Calculations with PBEsol in VASP 6.6.1 supplied the minimum optical phonon frequency, band gap and formation energy for the 10 crystals of space group R3 that contain sulfur listed here.

```
crystal,min. optical phonon at Γ (cm⁻¹),band gap (eV),formation energy (eV/atom)
Sc2AlGaS6,82.34,1.46,-1.3352
ScAl2InS6,94.85,1.89,-1.1454
ScAlGa2S6,80.36,1.45,-1.0074
MgTiIn2S6,68.59,0.94,-0.9295
MgTiBi2S6,58.12,0.80,-0.8395
MgTiSb2S6,64.68,0.70,-0.7905
MgTiAs2S6,77.07,0.98,-0.7017
AlGa3S6,81.89,1.09,-0.7002
Ag3SCl,57.56,0.65,-0.1841
Ag3SBr,54.94,0.60,-0.1721
```

Read row by row, the table suggests that the minimum optical phonon frequency mostly follows the band gap upward. The trend fails for ScAlGa2S6 against AlGa3S6: ScAlGa2S6 leads in band gap (1.45 eV against 1.09 eV), but its minimum optical phonon frequency is lower (80.36 cm⁻¹ against 81.89 cm⁻¹). A mean band gap of 1.60 eV is found for the 3 entries that contain scandium, compared with 0.82 eV for the rest. Replacing one element by its heavier neighbours in the same group does not move the band gap in a single direction: MgTiAs2S6 0.98 eV, MgTiSb2S6 0.70 eV, MgTiBi2S6 0.80 eV. The spread in band gap is bounded by Ag3SBr, at 0.60 eV, and ScAl2InS6, at 1.89 eV.